# Crystals of two elements: longitudinal speed of sound and mean nearest-neighbour distance

Listed here are 10 crystals of two elements with their longitudinal speed of sound and mean nearest-neighbour distance, as calculated with LDA in VASP.

\begin{tabular}{lrrr}
\hline
crystal & structure & longitudinal speed of sound (km/s) & mean nearest-neighbour distance (Å) \\
\hline
BaCl2 & fluorite & 3.9 & 3.10 \\
KW3 & Fm-3m & 4.2 & 2.80 \\
PtAs2 & C2/c & 4.3 & 2.41 \\
HfIr3 & Cu3Au type & 5.2 & 2.76 \\
InN & rock salt & 6.2 & 2.31 \\
MnMo & CsCl type & 6.3 & 2.54 \\
ZrS & rock salt & 6.4 & 2.57 \\
AlP & zinc blende & 8.0 & 2.36 \\
GeO2 & rutile & 8.5 & 1.87 \\
SiC & wurtzite & 12.2 & 1.88 \\
\hline
\end{tabular}

The mean nearest-neighbour distance ranges from 1.87 Å for GeO2 to 3.10 Å for BaCl2. Where one crystal has a higher longitudinal speed of sound than another, its mean nearest-neighbour distance is usually smaller. The tendency does not hold for ZrS and PtAs2: with 6.4 km/s the longitudinal speed of sound of ZrS is higher than the 4.3 km/s of PtAs2, while the mean nearest-neighbour distance of ZrS, 2.57 Å, is larger than that of PtAs2, 2.41 Å.